## How sheets that contain platinum compare in energy above the bulk, mean nearest-neighbour distance and layer spacing

Using UPET and PET-OMat-S+D3(BJ), we calculated the energy above the bulk, mean nearest-neighbour distance and layer spacing for 12 sheets that contain platinum, and the table shows the results.

| crystal | form | energy above the bulk (J/m²) | mean nearest-neighbour distance (Å) | layer spacing (Å) |
|---|---|---|---|---|
| TiPtSnSe6 | 3 layers | 0.51 | 2.5545 | 5.7521 |
| PtSn2Se4S2 | 2 layers | 0.44 | 2.5490 | 5.6826 |
| PtSnSe3S | 2 layers | 0.51 | 2.5045 | 5.3896 |
| PtSnSe2S2 | 3 layers | 0.51 | 2.4779 | 5.3275 |
| Pt3Se5S | 3 layers | 0.73 | 2.4709 | 4.9361 |
| Pt2Sn2SeS7 | 2 layers | 0.38 | 2.4635 | 5.4753 |
| HfPtS4 | 2 layers | 0.42 | 2.4290 | 5.7106 |
| PtSnS4 | 3 layers | 0.45 | 2.4251 | 5.2752 |
| Pt3SnS8 | 2 layers | 0.50 | 2.4083 | 5.0244 |
| Pt4SeS7 | 3 layers | 0.65 | 2.3979 | 4.7780 |
| PtS2 | 4 layers | 0.64 | 2.3894 | 4.7225 |
| PtO2 | 4 layers | 0.50 | 2.0449 | 4.2240 |

No crystal in the table exceeds the mean nearest-neighbour distance of TiPtSnSe6, at 2.5545 Å, and none falls below that of PtO2, at 2.0449 Å. Look down the table and a trend appears: crystals whose mean nearest-neighbour distance is larger usually have a layer spacing that is larger. Compare PtSnSe3S with HfPtS4. PtSnSe3S has a larger mean nearest-neighbour distance, 2.5045 Å against 2.4290 Å, and still its layer spacing, at 5.3896 Å, is smaller than that of HfPtS4, at 5.7106 Å.